**Screening of point defects in crystals that contain gallium by defect formation energy and outward shift of the neighbours**

For this screening we calculated the defect formation energy and outward shift of the neighbours of 9 point defects in crystals that contain gallium using PET-OMat-S as implemented in UPET, and the results are collected in the table.

```
crystal       crystal structure                                                defect  defect formation energy (eV)  mean outward shift of neighbours (Å)
Al3Ga2In3N8                P3m1   N vacancy (next to 1 Ga and 3 In), cell of 47 atoms                         0.724                                 -0.07
Al3GaAs2P2                   Pm      P-on-Al antisite (site 3 of 3), cell of 32 atoms                         2.874                                  0.04
Al2GaAs3                   P3m1     As-on-Al antisite (site 2 of 2), cell of 24 atoms                         2.088                                  0.12
Sc3GaC                    Pm-3m                   Sc-on-Ga antisite, cell of 35 atoms                         3.271                                  0.09
Al2GaInO6                    R3                   In-on-Ga antisite, cell of 40 atoms                         0.979                                  0.10
Ga2S3                        Cc            Ga vacancy (site 1 of 2), cell of 29 atoms                         3.598                                 -0.30
AlGaIn2N4                    Cm     In-on-Ga antisite (site 1 of 2), cell of 32 atoms                         0.887                                  0.15
Ga2InAsP2                  Imm2                          Ga vacancy, cell of 29 atoms                         3.626                                 -0.18
Al2Ga3Sb3As2                R3m  Al vacancy (next to 3 As and 1 Sb), cell of 29 atoms                         2.946                                 -0.12
```

At the top of the range, the defect formation energy of the Ga vacancy in Ga2InAsP2 is highest, at 3.626 eV. At the bottom sits the N vacancy in Al3Ga2In3N8, with 0.724 eV. Sorting the table by defect formation energy shows that the outward shift of the neighbours mostly goes the other way, so a higher defect formation energy tends to go with a smaller outward shift of the neighbours. Not every crystal fits, though. The As-on-Al antisite in Al2GaAs3 has a defect formation energy of 2.088 eV against 0.724 eV for the N vacancy in Al3Ga2In3N8, but its outward shift of the neighbours, at 0.12 Å, is larger than the -0.07 Å of the N vacancy in Al3Ga2In3N8. For the 6 entries that contain aluminium, the mean defect formation energy comes to 1.750 eV, while the remaining crystals average 3.498 eV. Each defect is neutral, and any atom added or removed is exchanged with its pure element.